### Formation energy and lattice parameter a for crystals of space group P4/mbm that contain tin

This table gives the formation energy and lattice parameter a of 8 crystals of space group P4/mbm that contain tin. The values come from PBE calculations run in VASP 6.6.1. The column with the mean atomic mass comes from the formula alone.

| crystal | mean atomic mass (u) | formation energy (eV/atom) | a (Å) |
|---|---|---|---|
| Sr2TiSnO6 | 44 | -2.68 | 5.65 |
| SnPbO3 | 75 | -1.38 | 5.77 |
| Sr2HfSnO6 | 57 | -2.81 | 5.78 |
| Sr2ZrSnO6 | 48 | -2.77 | 5.80 |
| Er2Ni2Sn | 114 | -0.61 | 7.31 |
| Ho2Ni2Sn | 113 | -0.61 | 7.33 |
| Tb2Ni2Sn | 111 | -0.59 | 7.38 |
| PrFe4Ni5Sn2 | 75 | -0.11 | 8.38 |

The lattice parameter a ranges from 5.65 Å for Sr2TiSnO6 to 8.38 Å for PrFe4Ni5Sn2. In most cases, the crystal with the larger lattice parameter a also has the higher formation energy. Some pairs break this pattern.

Sr2HfSnO6 and Sr2TiSnO6 go against this tendency. Sr2HfSnO6 has the larger lattice parameter a of the two (5.78 Å against 5.65 Å). Yet its formation energy is lower (-2.81 eV/atom against -2.68 eV/atom). Sr2ZrSnO6 and SnPbO3 form one more exception. With 5.80 Å, Sr2ZrSnO6 has a larger lattice parameter a than SnPbO3 with 5.77 Å. Even so, Sr2ZrSnO6 has a lower formation energy, at -2.77 eV/atom against -1.38 eV/atom. Consider the series Sr2TiSnO6 5.65 Å, Sr2ZrSnO6 5.80 Å, Sr2HfSnO6 5.78 Å. One element moves down its group, but the lattice parameter a shows no steady trend. Among the crystals, 4 contain oxygen. Their mean lattice parameter a is 5.75 Å, against 7.60 Å for the rest. SnPbO3 and Sr2ZrSnO6 agree closely in lattice parameter a, with 5.77 Å and 5.80 Å. They differ clearly in formation energy, with -1.38 eV/atom and -2.77 eV/atom.